### Substitution energy, density of states near the Fermi level, change in volume per atom and distance to the site's neighbours across strontium-doped crystals

This entry covers 17 strontium-doped crystals. Their substitution energy, density of states near the Fermi level, change in volume per atom and distance to the site's neighbours come from PBEsol calculations run in the unnamed code.

```json
[
  {"crystal": "RbIn2Au4", "crystal structure": "I4/mcm", "defect": "Sr-doped, cell of 28 atoms", "substitution energy (eV)": -1.246, "DOS within 0.4 eV of the Fermi level (states/eV per atom)": 0.3, "change in volume (%)": -0.79, "mean distance to neighbours (Å)": 3.314},
  {"crystal": "KHg2", "crystal structure": "Imma", "defect": "Sr-doped, cell of 24 atoms", "substitution energy (eV)": -0.693, "DOS within 0.4 eV of the Fermi level (states/eV per atom)": 0.5, "change in volume (%)": -1.71, "mean distance to neighbours (Å)": 3.731},
  {"crystal": "BaPtSi3", "crystal structure": "I4mm", "defect": "Sr-doped, cell of 25 atoms", "substitution energy (eV)": -0.110, "DOS within 0.4 eV of the Fermi level (states/eV per atom)": 0.3, "change in volume (%)": -1.03, "mean distance to neighbours (Å)": 3.316},
  {"crystal": "Ac2ZnPb", "crystal structure": "Heusler", "defect": "Sr-doped, cell of 32 atoms", "substitution energy (eV)": -0.100, "DOS within 0.4 eV of the Fermi level (states/eV per atom)": 0.9, "change in volume (%)": -0.07, "mean distance to neighbours (Å)": 3.460},
  {"crystal": "CaPd5", "crystal structure": "P6/mmm", "defect": "Sr-doped, cell of 36 atoms", "substitution energy (eV)": -0.005, "DOS within 0.4 eV of the Fermi level (states/eV per atom)": 0.8, "change in volume (%)": 0.56, "mean distance to neighbours (Å)": 3.319},
  {"crystal": "Ba5Ga5Sn", "crystal structure": "P-6m2", "defect": "Sr-doped, cell of 33 atoms", "substitution energy (eV)": 0.125, "DOS within 0.4 eV of the Fermi level (states/eV per atom)": 0.4, "change in volume (%)": -0.61, "mean distance to neighbours (Å)": 3.499},
  {"crystal": "Th5Bi3", "crystal structure": "P6_3/mcm", "defect": "Sr-doped, cell of 32 atoms", "substitution energy (eV)": 0.149, "DOS within 0.4 eV of the Fermi level (states/eV per atom)": 1.2, "change in volume (%)": 0.12, "mean distance to neighbours (Å)": 3.298},
  {"crystal": "ThPt2", "crystal structure": "cubic Laves", "defect": "Sr-doped, cell of 24 atoms", "substitution energy (eV)": 0.315, "DOS within 0.4 eV of the Fermi level (states/eV per atom)": 0.7, "change in volume (%)": -0.10, "mean distance to neighbours (Å)": 3.249},
  {"crystal": "La", "crystal structure": "fcc", "defect": "Sr-doped, cell of 36 atoms", "substitution energy (eV)": 0.392, "DOS within 0.4 eV of the Fermi level (states/eV per atom)": 1.6, "change in volume (%)": 0.84, "mean distance to neighbours (Å)": 3.774},
  {"crystal": "CaAl2Ni3", "crystal structure": "P6/mmm", "defect": "Sr-doped, cell of 36 atoms", "substitution energy (eV)": 0.482, "DOS within 0.4 eV of the Fermi level (states/eV per atom)": 0.5, "change in volume (%)": 0.88, "mean distance to neighbours (Å)": 3.181},
  {"crystal": "La3Ag4Sn4", "crystal structure": "Immm", "defect": "Sr-doped, cell of 33 atoms", "substitution energy (eV)": 0.577, "DOS within 0.4 eV of the Fermi level (states/eV per atom)": 0.3, "change in volume (%)": 0.44, "mean distance to neighbours (Å)": 3.330},
  {"crystal": "LaInPd2", "crystal structure": "P6_3/mmc", "defect": "Sr-doped, cell of 32 atoms", "substitution energy (eV)": 0.733, "DOS within 0.4 eV of the Fermi level (states/eV per atom)": 0.5, "change in volume (%)": 0.29, "mean distance to neighbours (Å)": 3.137},
  {"crystal": "ThCu2Si2", "crystal structure": "I4/mmm", "defect": "Sr-doped, cell of 25 atoms", "substitution energy (eV)": 0.866, "DOS within 0.4 eV of the Fermi level (states/eV per atom)": 0.3, "change in volume (%)": 0.56, "mean distance to neighbours (Å)": 3.159},
  {"crystal": "LaSi2", "crystal structure": "I4_1/amd", "defect": "Sr-doped, cell of 30 atoms", "substitution energy (eV)": 0.909, "DOS within 0.4 eV of the Fermi level (states/eV per atom)": 0.5, "change in volume (%)": 0.44, "mean distance to neighbours (Å)": 3.223},
  {"crystal": "ThSc3As4", "crystal structure": "Pm-3m", "defect": "Sr-doped, cell of 32 atoms", "substitution energy (eV)": 0.920, "DOS within 0.4 eV of the Fermi level (states/eV per atom)": 0.2, "change in volume (%)": 0.01, "mean distance to neighbours (Å)": 2.816},
  {"crystal": "ThTc2Si2", "crystal structure": "I4/mmm", "defect": "Sr-doped, +1.6% biaxial strain in the (001) plane, cell of 25 atoms", "substitution energy (eV)": 1.729, "DOS within 0.4 eV of the Fermi level (states/eV per atom)": 0.9, "change in volume (%)": 0.69, "mean distance to neighbours (Å)": 3.296},
  {"crystal": "LaTbCo4", "crystal structure": "F-43m", "defect": "Sr-doped, cell of 24 atoms", "substitution energy (eV)": 1.799, "DOS within 0.4 eV of the Fermi level (states/eV per atom)": 2.0, "change in volume (%)": 1.86, "mean distance to neighbours (Å)": 3.027}
]
```

Crystals with a larger distance to the site's neighbours mostly have a lower substitution energy. Sr-doped La does not fit this tendency. Its distance to the site's neighbours is larger than that of Sr-doped RbIn2Au4 (3.774 Å against 3.314 Å), yet its substitution energy is higher (0.392 eV against −1.246 eV).

Each defect is neutral, and its energy is taken relative to the pure elements, with which atoms are exchanged.